The following table holds 10 crystals that contain nitrogen together with their shear modulus, mean nearest-neighbour distance and longitudinal speed of sound, all calculated by me with SevenNet-l3i5 in SevenNet 0.13.0.

```
crystal,shear modulus (GPa),mean nearest-neighbour distance (Å),longitudinal speed of sound (km/s)
AlGa5P3N3 (Cm),37,2.0595,5.42
Ti5In2CoN2 (I4/mmm),49,2.2256,5.63
HfV2MoN4 (P2/m),102,2.1399,6.61
Y6GaInN8 (C2/m),79,2.3792,6.70
Zr2HfNb2N5 (I4mm),102,2.2420,6.77
YSc2In2N5 (P1),89,2.2826,6.84
ScAlGaN3 (Cm),69,1.9419,7.84
ZrVN2 (P-3m1),100,2.1838,8.19
Ti2NbCN2 (P3m1),141,2.1373,8.79
Ti2VCN2 (I4mm),143,2.0801,9.13
```

In this table Ti2VCN2 has the highest shear modulus, 143 GPa, and AlGa5P3N3 the lowest, 37 GPa. In most cases, the crystal with the higher shear modulus also has the higher longitudinal speed of sound. One counterexample is HfV2MoN4 compared with ScAlGaN3. Its shear modulus is higher (102 GPa versus 69 GPa), while its longitudinal speed of sound is lower (6.61 km/s versus 7.84 km/s).